### Crystals that contain selenium and their band gap and longitudinal speed of sound

The table below lists the band gap and longitudinal speed of sound of 10 crystals that contain selenium. All values were calculated with PBEsol in VASP 6.6.1.

```
crystal     structure  band gap (eV)  longitudinal speed of sound (km/s)
OsSnSe         Pmn2_1            0.6                               4.845
BaCu2Se2       I4/mmm            0.3                               3.803
Fe2SeS3            Pm            0.6                               7.552
TlCu2Se2       I4/mmm            0.0                               3.010
AlGaTl2Se4      I-42m            0.3                               2.869
Pt2SeS         P4/mmm            0.0                               4.084
Mg3SeS2          Imm2            2.8                               5.547
IrAsSe          P2_13            1.2                               5.373
Zn3TeSe2        I-4m2            1.0                               4.146
ZnCdSe4        P2_1/c            0.6                               3.937
```

Crystals with a larger band gap generally also had a higher longitudinal speed of sound. A comparison of BaCu2Se2 and Pt2SeS gave a contrary result: BaCu2Se2 had a larger band gap (0.3 eV, against 0.0 eV for Pt2SeS), but its longitudinal speed of sound was lower (3.803 km/s, against 4.084 km/s).